Point defects in crystals that contain silver: distance to the site's neighbours, maximum gap near the Fermi level and change in volume per atom

Using VASP 6.6.1 with PBEsol, we calculated the distance to the site's neighbours, maximum gap near the Fermi level and change in volume per atom of 8 point defects in crystals that contain silver. The results are tabulated here.

```
crystal    crystal structure                                           defect  mean distance to neighbours (Å)  max. gap near the Fermi level (eV)  change in volume (%)
AgCl               rock salt                       Pb-doped, cell of 32 atoms                             2.86                                 0.9                  3.46
CsAgO                 I4/mmm                       Cl-doped, cell of 36 atoms                             2.36                                 1.3                  3.18
AgReO4                I4_1/a                                         12.5% Pb                             2.56                                 1.7                  1.09
AlGaAg2O4              P-3m1                       Ge-doped, cell of 32 atoms                             1.93                                 0.7                  0.97
Ag2S                    Cmcm  12.5% As, −1% biaxial strain in the (001) plane                             2.62                                 0.6                  0.57
Ag3SbS3                  R3c                       Bi-doped, cell of 28 atoms                             2.61                                 0.4                  0.23
NaAgH2O2            P2_12_12                       Hg-doped, cell of 36 atoms                             2.43                                 0.4                  0.01
InAgS2                 I-42d                       Zn-doped, cell of 32 atoms                             2.37                                 0.2                 -0.11
```

Distances to the site's neighbours range from 1.93 Å for Ge-doped AlGaAg2O4 to 2.86 Å for Pb-doped AgCl. No clear relation between change in volume per atom and distance to the site's neighbours is apparent in this table. Among the 4 crystals that contain oxygen, the mean distance to the site's neighbours is 2.32 Å. For all others it is 2.62 Å.